Listed below are the minimum direct gap, electron affinity and ionisation energy of 12 films that contain indium. The values were calculated with VASP at the PBEsol level. The geometries used here were obtained from an earlier relaxation with PBE.

```
crystal           crystal structure    film  minimum direct gap (eV)  electron affinity (eV)  ionisation energy (eV)
GaIn2As2P(11-20)               P3m1   8.4 Å                     1.02                     4.1                   5.085
GaInS3(010)                      Cm   7.6 Å                     1.64                     4.6                   6.263
InP(11-20)                 wurtzite   8.4 Å                     1.41                     4.0                   5.403
InSb(11-20)                wurtzite   7.0 Å                     1.10                     4.2                   4.958
InCuO2(11-20)                   R3m   3.5 Å                     1.04                     4.5                   5.273
InBP2(11-20)                    R3m   3.7 Å                     1.17                     4.3                   5.396
AlInP2(11-20)                   R3m   8.1 Å                     1.70                     4.1                   5.546
GaIn2SbAs2(100)                Imm2   8.8 Å                     0.83                     4.0                   4.873
In2BAs3(11-20)                 P3m1   8.1 Å                     0.81                     4.2                   4.784
InN(11-20)                 wurtzite   5.3 Å                     0.35                     4.9                   5.242
InCuSe2(110)                  I-42d   4.2 Å                     1.23                     4.1                   5.361
ScInO3(100)                    C2/m  11.5 Å                     2.49                     4.4                   6.678
```

A broad positive correlation between ionisation energy and minimum direct gap is observed, with a higher ionisation energy mostly going together with a larger minimum direct gap. One counterexample is found in InN(11-20), whose ionisation energy is higher than that of InSb(11-20) (5.242 eV against 4.958 eV) while its minimum direct gap is smaller (0.35 eV against 1.10 eV). The ionisation energies range from 4.784 eV for In2BAs3(11-20) to 6.678 eV for ScInO3(100).